Table of minimum direct gap and effective electron mass for crystals that contain caesium

For 7 crystals that contain caesium, minimum direct gap and effective electron mass were calculated with PBE in PySCF 2.15.1 and are tabulated below. Structures were relaxed beforehand with r2SCAN.

```
crystal         structure  minimum direct gap (eV)  electron mass (mₑ)
CsCaBr3  cubic perovskite                    4.771                0.33
CsI             CsCl type                    3.860                0.28
Cs2IBr             P4/mmm                    3.850                0.29
CsGeBr3  cubic perovskite                    0.654                0.13
CsLi3S2             P-3m1                    2.896                0.42
CsSnBr3  cubic perovskite                    0.597                0.13
CsPbBr3  cubic perovskite                    1.782                0.22
```

A larger minimum direct gap mostly goes with a larger effective electron mass. One case against the tendency is CsI versus CsLi3S2: minimum direct gap 3.860 eV against 2.896 eV, but effective electron mass 0.28 mₑ against 0.42 mₑ, so the effective electron mass of CsI is smaller.